What follows are calculated longitudinal speed of sound and elastic constant C13 for 6 crystals of space group P4_2/mnm. I did the calculations in VASP 6.6.1 at the PBEsol level.

| crystal | longitudinal speed of sound (km/s) | C13 (GPa) |
|---|---|---|
| SiO2 | 11.675 | 185 |
| BeO | 11.380 | 115 |
| GeO2 | 8.153 | 167 |
| Ta2ZnO6 | 6.108 | 152 |
| ZnO | 5.681 | 123 |
| ZnSe | 4.074 | 46 |

Where the longitudinal speed of sound is higher, the elastic constant C13 is mostly higher as well. BeO and Ta2ZnO6 don't fit the trend. Although BeO has the higher longitudinal speed of sound (11.380 km/s versus 6.108 km/s), its elastic constant C13 is lower: 115 GPa against 152 GPa. The elastic constant C13 ranges from 46 GPa for ZnSe up to 185 GPa for SiO2.